The table below lists the substitution energy, change in volume per atom and distance to the site's neighbours of 11 point defects in crystals that contain aluminium, as calculated with PBEsol in VASP 6.6.1.

```
crystal   crystal structure                                                               defect  substitution energy (eV)  change in volume (%)  mean distance to neighbours (Å)
AlGaPN                 P3m1                                           Fe-doped, cell of 36 atoms                      1.45                −0.822                             2.17
Al2Ru                I4/mmm  Fe-doped, −0.5% biaxial strain in the (001) plane, cell of 27 atoms                      0.93                −0.400                             2.75
AlInBi2               P-4m2                                           Ga-doped, cell of 32 atoms                     −0.07                −0.006                             2.76
Al2InN3                P3m1                                           Ge-doped, cell of 36 atoms                      2.93                 0.231                             1.91
AlIr              CsCl type                                           Ge-doped, cell of 32 atoms                      2.48                 0.480                             2.58
ZrAl3            Cu3Au type                                           Lu-doped, cell of 32 atoms                      0.18                 0.662                             2.90
TiAl                WC type                                           Zr-doped, cell of 36 atoms                      0.08                 0.983                             2.89
AlFe3                 Fm-3m                                           In-doped, cell of 32 atoms                      1.71                 1.922                             2.54
GaAlAs2                P3m1                                           Sn-doped, cell of 32 atoms                      1.44                 2.053                             2.64
Al5GaAs6               Pmm2                                           Sn-doped, cell of 24 atoms                      1.90                 2.238                             2.61
GaAl3N4               Pm-3m                                           Se-doped, cell of 32 atoms                      7.05                 7.971                             2.32
```

- The substitution energy ranges from −0.07 eV for Ga-doped AlInBi2 to 7.05 eV for Se-doped GaAl3N4.
- A larger distance to the site's neighbours is, for the most part, accompanied by a lower substitution energy.
- One departure from the trend concerns Ge-doped AlIr and Fe-doped AlGaPN. With a distance to the site's neighbours of 2.58 Å, Ge-doped AlIr lies above Fe-doped AlGaPN at 2.17 Å, but its substitution energy, 2.48 eV, is higher than that of Fe-doped AlGaPN, 1.45 eV.
- Taking separately the 3 crystals that contain nitrogen, one obtains a mean substitution energy of 3.81 eV. The other crystals give a mean of 1.08 eV.